# Computed shear modulus, band gap and longitudinal speed of sound of selected crystals that contain indium

Using GPAW 26.7.0 at the r2SCAN level, we calculated the shear modulus, band gap and longitudinal speed of sound of 17 crystals that contain indium. The values are listed below.

| crystal | structure | shear modulus (GPa) | band gap (eV) | longitudinal speed of sound (km/s) |
|---|---|---|---|---|
| InTlTe2 | I4/mcm | 13 | 0.87 | 2.432 |
| Cs2InAgBr6 | Fm-3m | 11 | 0.73 | 2.965 |
| Cs2NaInCl6 | Fm-3m | 14 | 3.75 | 3.460 |
| In2CdS4 | I-4 | 16 | 1.99 | 3.559 |
| InTlAg2S4 | I-4 | 13 | 0.24 | 3.686 |
| Ga2InSb3 | P3m1 | 28 | 0.00 | 3.939 |
| Ga3InSb3As | P3m1 | 30 | 0.00 | 4.124 |
| InAs | wurtzite | 29 | 0.15 | 4.173 |
| ZnIn2S4 | P-42m | 24 | 1.95 | 4.307 |
| GaInAg2S4 | I-42m | 18 | 0.84 | 4.323 |
| Li2InNi | F-43m | 30 | 0.00 | 4.372 |
| Ga2InSb2P | I-4m2 | 33 | 0.30 | 4.383 |
| In3As2P | I-4m2 | 31 | 0.37 | 4.412 |
| In2AsP | P4/mmm | 39 | 0.00 | 4.513 |
| In4SeC2S | I-4 | 39 | 0.81 | 4.845 |
| InP | rock salt | 41 | 0.00 | 4.897 |
| AlGaIn2S6 | R3 | 33 | 1.40 | 5.529 |

Crystals with a higher longitudinal speed of sound tend to have a higher shear modulus as well, although the trend is not perfect. Compare GaInAg2S4 with Ga3InSb3As: GaInAg2S4 has the higher longitudinal speed of sound (4.323 km/s against 4.124 km/s) but the lower shear modulus (18 GPa against 30 GPa). AlGaIn2S6 likewise does not follow the trend when set against In2AsP. Its longitudinal speed of sound is higher (5.529 km/s versus 4.513 km/s), whereas its shear modulus is lower (33 GPa versus 39 GPa).